## Crystals of space group Cmmm that contain oxygen, calculated lattice parameter c, mean nearest-neighbour distance and minimum direct gap

Table lists 8 crystals of space group Cmmm that contain oxygen with lattice parameter c, mean nearest-neighbour distance and minimum direct gap, calculated with optB88-vdW in SIESTA.

```
crystal  c (Å)  mean nearest-neighbour distance (Å)  minimum direct gap (eV)
LaTaO4   3.321                                2.066                      2.6
ZrTiO4   3.141                                2.002                      2.2
Ta2O5    3.881                                1.945                      2.7
Zn2SiO4  2.964                                1.839                      2.1
TaAlO4   3.014                                1.960                      1.8
Zn2GeO4  3.120                                1.925                      0.9
Zn2SnO4  3.300                                1.987                      0.4
TiSiO4   2.823                                1.844                      1.1
```

LaTaO4 has the largest mean nearest-neighbour distance in the table, 2.066 Å. Zn2SiO4 has the smallest, 1.839 Å. In most rows a larger mean nearest-neighbour distance goes with a larger lattice parameter c.

Counterexample: mean nearest-neighbour distance of ZrTiO4 is larger than that of Ta2O5 (2.002 Å, 1.945 Å), yet the lattice parameter c of ZrTiO4 is smaller (3.141 Å, 3.881 Å). Down the group, mean nearest-neighbour distance rises at each step: Zn2SiO4 1.839 Å, Zn2GeO4 1.925 Å, Zn2SnO4 1.987 Å.